### Table of maximum atomic spin moment, volume per atom, Fermi velocity and density for crystals of space group Pmm2

Calculated maximum atomic spin moment, volume per atom, Fermi velocity and density of 7 crystals of space group Pmm2. Method PBEsol, program VASP.

```
crystal,max. spin moment of an atom (μB),volume per atom (Å³),mean Fermi velocity (×10⁵ m/s),density (g/cm³)
MnCoNiPt,3.2,12.261,2.30,12.4
ErZrHf2,2.5,23.020,1.23,11.1
CoCuAg2,1.6,13.946,2.71,10.1
Co2NiAg,1.7,12.038,2.35,9.8
Ti2AgPd,0.1,15.618,2.52,8.2
TiSnPbC,1.0,21.117,2.96,7.6
TiHClO,0.8,12.024,2.23,3.5
```

Where density is higher, maximum atomic spin moment is mostly larger as well. Against the trend, CoCuAg2 has a higher density than Co2NiAg, 10.1 g/cm³ against 9.8 g/cm³, while its maximum atomic spin moment of 1.6 μB is smaller than the 1.7 μB of Co2NiAg. Maximum atomic spin moment ranges from 0.1 μB for Ti2AgPd to 3.2 μB for MnCoNiPt.